**Crystals that contain tin: minimum direct gaps**

For 9 crystals that contain tin, we calculated the minimum direct gaps with SCAN, using GPAW. The results are collected in the table below. The crystal structures were relaxed beforehand with r2SCAN+rVV10, a different method from the one used for these values. The mean atomic mass is listed for reference and follows from the formula, not from any calculation.

```
crystal	structure	minimum direct gap (eV)	mean atomic mass (u)
GeSnTeSe	P-6m2	0.985	99.48
MgSn5Se6	P4mm	0.504	90.97
GeSnSe2	Pm	1.017	87.32
SnPb3O6	R3	2.434	83.63
GeSnS2	P4mm	0.639	63.86
MgSn5O6	P4mm	1.634	59.49
GeSnO2	P4mm	2.102	55.83
Ge3SnO6	R3	3.593	43.26
Si3SnO6	R3	2.247	29.90
```

As a rule, the mean atomic mass tends to be lower where the minimum direct gap is larger. An example that does not fit is GeSnSe2, whose minimum direct gap (1.017 eV) is larger than that of GeSnS2 (0.639 eV), although its mean atomic mass (87.32 u) is higher than that of GeSnS2 (63.86 u).

A further exception is SnPb3O6 compared with MgSn5O6. The minimum direct gap of SnPb3O6 is larger (2.434 eV versus 1.634 eV), while its mean atomic mass is higher (83.63 u versus 59.49 u). Splitting the table helps here: 5 crystals contain oxygen, with a mean minimum direct gap of 2.402 eV, while the other crystals average 0.786 eV. Ge3SnO6 has the largest minimum direct gap in the table, 3.593 eV, and MgSn5Se6 the smallest, 0.504 eV.